### Volume per atom and density of crystals that contain gold

The table below lists the volume per atom and density of 14 crystals that contain gold, calculated with PBE+rVV10L in VASP.

```
crystal             volume per atom (Å³)  density (g/cm³)
AuPt (R-3m)                       16.463            19.77
AuPt (WC type)                    16.534            19.69
AuPt (CsCl type)                  16.550            19.67
Hf2Au (I4/mmm)                    20.325            15.09
AuPd3 (Cu3Au type)                15.672            13.67
Ag3Au (Cu3Au type)                17.422            12.40
Cu3Au (Cu3Au type)                13.309            12.09
AgAu (NiAs type)                  20.946            12.08
InAu (WC type)                    22.978            11.27
AuSn (NiAs type)                  23.307            11.25
Nb3Au (Pm-3n)                     17.710            11.15
AuSn3 (Cu3Au type)                24.527             9.36
In2AuSb3 (Imm2)                   33.560             6.53
K3AuO (Pm-3m)                     29.127             3.77
```

The density ranges from 3.77 g/cm³ for K3AuO up to 19.77 g/cm³ for AuPt (R-3m). In most cases, a crystal with a larger volume per atom has a lower density, though this should be read as a tendency rather than a strict rule. AuPt (CsCl type) is one case that doesn't fit. Its volume per atom of 16.550 Å³ is larger than the 13.309 Å³ of Cu3Au. Its density of 19.67 g/cm³ is higher than the 12.09 g/cm³ of Cu3Au. Although AuPt (CsCl type) has the larger volume per atom, it is the denser of the two, because its atoms are heavier on average: 196 u against 97 u for Cu3Au. Since density is the mean atomic mass divided by the volume per atom, this difference in mass accounts for the result. Another case of this kind is AuPt (WC type) set beside AuPd3: the volume per atom of AuPt (WC type) is larger (16.534 Å³ versus 15.672 Å³), whereas its density is higher, 19.69 g/cm³ against 13.67 g/cm³ for AuPd3. The atoms of AuPt (WC type) are heavier on average than those of AuPd3, at 196 u against 129 u. Because density equals mean atomic mass divided by volume per atom, this is why AuPt (WC type) is denser even though each of its atoms occupies more room. If we separate out the 3 crystals that contain platinum, their mean density comes to 19.71 g/cm³, compared with 10.79 g/cm³ for the others.